## Formation energy, mean nearest-neighbour distance and density of crystals that contain silver from calculation

Below are 17 crystals that contain silver. Their formation energy, mean nearest-neighbour distance and density come from PET-MAD-S 1.6 calculations carried out in UPET.

```
crystal,structure,formation energy (eV/atom),mean nearest-neighbour distance (Å),density (g/cm³)
AgW3,Cu3Au type,0.6582,2.811,17.4
AgAu3,I4/mmm,-0.0258,2.922,16.4
Hf2Ag,I4/mmm,-0.0992,2.982,12.6
In5Ag2Au3,Pm,-0.1301,2.823,10.5
Cu2AgAuSn2,I4mm,0.0278,2.705,10.1
Ag6SnSb,Pmm2,0.0374,2.963,9.6
CuAg5Sb2,Pm,0.0962,2.894,9.4
Cu2AgSn,R3m,0.1215,2.628,9.3
AgSn,CsCl type,0.2054,3.056,8.6
In2Ag,I4/mmm,0.0009,3.028,8.5
AlAg,R-3m,-0.0354,2.794,6.8
Li2AgSb,F-43m,-0.5092,2.865,5.6
TiAl2Ag,P4/mmm,-0.2579,2.814,5.4
Ca6Ag6SbAsP4,P-6,-0.8538,2.800,5.3
Al2CuAgTe4,P1,-0.3867,2.594,5.2
ScInAg2F6,Fm-3m,-2.3646,2.249,5.1
Cs3KAg2BiSb,Pm,-0.4615,3.266,5.0
```

- Among these crystals, ScInAg2F6 has the lowest formation energy, -2.3646 eV/atom, while that of AgW3 is highest, 0.6582 eV/atom.
- Comparing any two crystals, the one with the higher formation energy usually has the higher density too.
- For AgSn and AgAu3, the formation energy is 0.2054 eV/atom and -0.0258 eV/atom, and the density is 8.6 g/cm³ and 16.4 g/cm³. Here the crystal with the higher formation energy has the lower density, against the tendency.
- Cu2AgSn and Hf2Ag also do not follow the rule. Judged by formation energy, Cu2AgSn ranks above Hf2Ag (0.1215 eV/atom against -0.0992 eV/atom), whereas its density is lower than that of Hf2Ag, at 9.3 g/cm³ compared with 12.6 g/cm³.
- Of the crystals listed, 3 contain indium. Their mean formation energy is -0.8313 eV/atom, compared with -0.1059 eV/atom for the others.